### Results for crystals that contain tin: minimum direct gaps

Listed are 10 crystals that contain tin with their minimum direct gaps, as calculated by HSEsol in VASP 6.6.1. Prior to these calculations, the structures had been relaxed with PBE+D3(BJ). Mean atomic masses are given for reference and were obtained from the formulae, not from the calculations.

```
crystal         mean atomic mass (u)  minimum direct gap (eV)
SnSe2 (P6_3mc)                 92.22                    1.095
PtSnSe2S2 (Pm)                 89.31                    1.083
Sn3Se5S (P3m1)                 87.01                    1.402
PtSnS4 (P-3m1)                 73.67                    2.070
HfSnS4 (P-3m1)                 70.91                    2.374
Sn4SeS7 (Pm)                   64.85                    1.514
SnS2 (P6_3mc)                  60.94                    2.171
ZrSnS4 (P2/m)                  56.36                    1.210
SiSnS4 (P-4m2)                 45.84                    2.494
SnF4 (I4/mmm)                  38.94                    5.283
```

At the ends of the range of the minimum direct gap stand SnF4 (5.283 eV) and PtSnSe2S2 (1.083 eV). A larger minimum direct gap mostly goes with a lower mean atomic mass. The tendency does not hold for PtSnS4 compared with ZrSnS4. With minimum direct gap values of 2.070 eV and 1.210 eV, their mean atomic masses are 73.67 u and 56.36 u, so the mean atomic mass of PtSnS4 is higher.